Calculated density and formation energy of crystals that contain zinc

For 10 crystals that contain zinc, the table gives the density and formation energy. These are calculated values, obtained with PET-OMAD-S in UPET.

\begin{tabular}{lrr}
\hline
crystal & density (g/cm³) & formation energy (eV/atom) \\
\hline
MgZn3Ag2 (Cmcm) & 7.7 & -0.04 \\
ZnAg (CsCl type) & 9.5 & -0.07 \\
ZnAu2SnSe4 (Ama2) & 7.2 & -0.16 \\
ZnSiAsP (P3m1) & 4.1 & -0.17 \\
ZnCu4HgSi2Se8 (C2) & 5.9 & -0.32 \\
Zn4Te3S (Cc) & 5.5 & -0.46 \\
ZnAlPS (R3m) & 3.3 & -0.71 \\
MgZn3Se4 (P-43m) & 4.8 & -0.80 \\
Na2Zn2S3 (P2\_1/c) & 3.1 & -0.91 \\
Mg3ZnSi4N8 (P1) & 3.6 & -1.21 \\
\hline
\end{tabular}

Of all the crystals in the table, ZnAg has the highest density, 9.5 g/cm³, and Na2Zn2S3 the lowest, 3.1 g/cm³. Crystals with a higher density mostly have a higher formation energy as well. One exception: Zn4Te3S has a higher density than ZnSiAsP (5.5 g/cm³ against 4.1 g/cm³), while its formation energy is lower (−0.46 eV/atom against −0.17 eV/atom).